Worked example: formation energy, mean nearest-neighbour distance and effective electron mass of crystals of space group F-43m

In this exercise we look at 8 crystals of space group F-43m. For each one, the formation energy, mean nearest-neighbour distance and effective electron mass were calculated with r2SCAN, using VASP.

| crystal | formation energy (eV/atom) | mean nearest-neighbour distance (Å) | electron mass (mₑ) |
|---|---|---|---|
| RbKNaInCl6 | -1.895 | 2.7619 | 0.46 |
| BaSrHfSnO6 | -3.130 | 2.2286 | 0.37 |
| MgCr4CoO8 | -2.376 | 1.9783 | 2.04 |
| SiGe6O8 | -1.564 | 1.8227 | 0.57 |
| Ag4WMoO8 | -1.369 | 1.9822 | 0.71 |
| BaNaTiBiO6 | -2.309 | 2.1567 | 0.35 |
| CsCuMoS4 | -0.714 | 2.4783 | 1.10 |
| Si7PbC8 | -0.028 | 1.9060 | 0.45 |

Of all the crystals listed, RbKNaInCl6 has the largest mean nearest-neighbour distance, 2.7619 Å, while SiGe6O8 has the smallest, 1.8227 Å. Plotting formation energy against mean nearest-neighbour distance for this table would show a scatter without a clear trend.